**Calculated minimum direct gaps of crystals with the cubic perovskite structure**

The table gives minimum direct gaps for 8 crystals with the cubic perovskite structure, calculated with PBE0 in VASP 6.6.1. Before these calculations, each structure was relaxed using PBEsol. Mean atomic mass is taken from the formula rather than calculated.

| crystal | minimum direct gap (eV) | mean atomic mass (u) |
|---|---|---|
| CsPbBr3 | 2.99 | 115.96 |
| ZrGeO3 | 3.53 | 42.37 |
| HfGeO3 | 3.58 | 59.82 |
| TiGeO3 | 3.86 | 33.70 |
| GeSnO3 | 4.23 | 47.87 |
| MgTiO3 | 4.42 | 24.03 |
| LiNbO3 | 4.66 | 29.57 |
| CaSnO3 | 5.23 | 41.36 |

Broadly, as the minimum direct gap rises here, the mean atomic mass falls. One exception: CaSnO3 has a larger minimum direct gap than MgTiO3, 5.23 eV against 4.42 eV, but a higher mean atomic mass, 41.36 u against 24.03 u.

There is no steady trend in the minimum direct gap across TiGeO3 3.86 eV, ZrGeO3 3.53 eV, HfGeO3 3.58 eV, a series in which one element descends one group. The minimum direct gap ranges from 2.99 eV for CsPbBr3 to 5.23 eV for CaSnO3.